This entry records the mean nearest-neighbour distance, Young's modulus, minimum direct gap and elastic constant C11 of 9 crystals that contain aluminium. The values came from AM05 calculations run in VASP.

| crystal | structure | mean nearest-neighbour distance (Å) | Young's modulus (GPa) | minimum direct gap (eV) | C11 (GPa) |
|---|---|---|---|---|---|
| AlSb | wurtzite | 2.673 | 72.44 | 1.0 | 94.27 |
| AlGa2Sb3 | I-4m2 | 2.659 | 76.86 | 0.4 | 96.58 |
| Al3SbAs2 | I-4m2 | 2.512 | 89.55 | 1.1 | 118.00 |
| AlGa2As3 | I-4m2 | 2.458 | 105.27 | 0.9 | 132.11 |
| Mg2AlCuSe4 | I-42m | 2.453 | 54.47 | 1.4 | 71.38 |
| AlCl3 | R-3c | 2.340 | 75.28 | 3.4 | 67.08 |
| AlN | zinc blende | 1.895 | 299.11 | 4.1 | 287.48 |
| AlN | wurtzite | 1.891 | 299.76 | 4.2 | 380.64 |
| AlF3 | R-3c | 1.810 | 97.64 | 7.8 | 95.02 |

The Young's modulus ranged from 54.47 GPa for Mg2AlCuSe4 up to 299.76 GPa for AlN (wurtzite). The table showed a tendency for the elastic constant C11 to be higher in crystals whose Young's modulus was higher. AlCl3 and AlSb were one exception. Although AlCl3 had the higher Young's modulus (75.28 GPa, against 72.44 GPa for AlSb), its elastic constant C11 of 67.08 GPa was lower than the 94.27 GPa of AlSb.